# Table of point defects in crystals that contain indium with their maximum atomic spin moment and gap between filled and empty levels

The table below lists the maximum atomic spin moment and gap between filled and empty levels of 6 point defects in crystals that contain indium, all calculated with PBEsol in CP2K.

| crystal | crystal structure | defect | max. spin moment of an atom (μB) | gap between filled and empty levels (eV) |
|---|---|---|---|---|
| In3BiO6 | R3 | Ce-doped, cell of 30 atoms | 1.023 | 0.628 |
| ScIn3O6 | R3 | Hg-doped, cell of 40 atoms | 0.128 | 0.000 |
| GaInAg2Se4 | C2 | Se-on-In antisite, +2.4% biaxial strain in the (110) plane, cell of 32 atoms | 0.279 | 0.071 |
| Al3InO6 | R3 | 16.7% N | 0.821 | 0.238 |
| AlGaIn2O6 | Cm | Cd-doped, cell of 30 atoms | 0.223 | 0.000 |
| Sc2AlInO6 | R3 | Ce-doped, cell of 40 atoms | 1.012 | 1.988 |

Going up in gap between filled and empty levels, the maximum atomic spin moment mostly goes up as well: a larger gap between filled and empty levels tends to come with a larger maximum atomic spin moment. It doesn't hold for Ce-doped Sc2AlInO6 and Ce-doped In3BiO6. With 1.988 eV against 0.628 eV, Ce-doped Sc2AlInO6 has the larger gap between filled and empty levels of the two, yet its maximum atomic spin moment (1.012 μB) is smaller than that of Ce-doped In3BiO6 (1.023 μB).